**Calculated work function and density of states near the Fermi level of films with (10-10) faces**

This table holds calculated work function and density of states near the Fermi level for 11 films with (10-10) faces. The method was HSE06, and the program was the unnamed code. Geometry relaxation was done separately, using r2SCAN.

```
crystal          crystal structure    film  work function (eV)  DOS within 0.2 eV of the Fermi level (states/eV per atom)
Ti3Sn(10-10)              P6_3/mmc  10.1 Å                 4.4                                                       0.95
Ag2Pd7(10-10)                P-31m   8.3 Å                 4.6                                                       0.87
Ti3Al2Mo(10-10)              P-3m1   3.9 Å                 4.1                                                       0.81
Mo2C(10-10)                  P-31m  13.5 Å                 4.5                                                       0.55
NbS(10-10)               NiAs type  11.3 Å                 4.0                                                       0.43
Ir3W(10-10)               P6_3/mmc   9.5 Å                 5.1                                                       0.43
Zn2Al7(10-10)                P-31m  12.7 Å                 4.1                                                       0.36
AgPtBi2(10-10)               P-3m1  11.5 Å                 4.1                                                       0.34
Ta2AlC(10-10)             P6_3/mmc  10.6 Å                 4.2                                                       0.33
WB3(10-10)                    R-3m   6.0 Å                 5.4                                                       0.26
CrAg2O2(10-10)               P-3m1  10.1 Å                 4.8                                                       0.11
```

Top of the range in density of states near the Fermi level: Ti3Sn(10-10), 0.95 states/eV per atom. Bottom: CrAg2O2(10-10), 0.11 states/eV per atom. The density of states near the Fermi level and the work function show no clear relation in this table.